# Comparing crystals of space group Cm by minimum direct gap and mean nearest-neighbour distance

For 14 crystals of space group Cm, the table gives the minimum direct gap and mean nearest-neighbour distance as calculated with PBEsol. The calculations were run in the unnamed code.

```
crystal        minimum direct gap (eV)  mean nearest-neighbour distance (Å)
Li3AlGa2Se3S3                     1.06                                 2.51
Ga3In4AsP6                        0.73                                 2.43
CdSn5O6                           0.91                                 2.16
ScAl2GaO6                         4.01                                 1.89
Y3AlO6                            3.47                                 2.02
LaScTa2O8                         3.75                                 1.98
Al5As4P                           1.80                                 2.42
Al2GaSb2As                        0.85                                 2.53
Sc2GaInSiO8                       3.13                                 1.91
Al3InAs4                          1.19                                 2.47
NbVO5                             2.00                                 1.76
La2TaSbO8                         3.49                                 2.03
AlBAs2                            0.80                                 2.17
ZrHf2Pb3O9                        2.98                                 2.11
```

Looking at the mean nearest-neighbour distance column, Al2GaSb2As comes out on top with 2.53 Å and NbVO5 at the bottom with 1.76 Å. The mean nearest-neighbour distance mostly runs against the minimum direct gap, so that a larger minimum direct gap tends to come with a smaller mean nearest-neighbour distance. This does not hold for La2TaSbO8 and NbVO5. Although La2TaSbO8 has the larger minimum direct gap of the two (3.49 eV against 2.00 eV), its mean nearest-neighbour distance is larger, at 2.03 Å against 1.76 Å.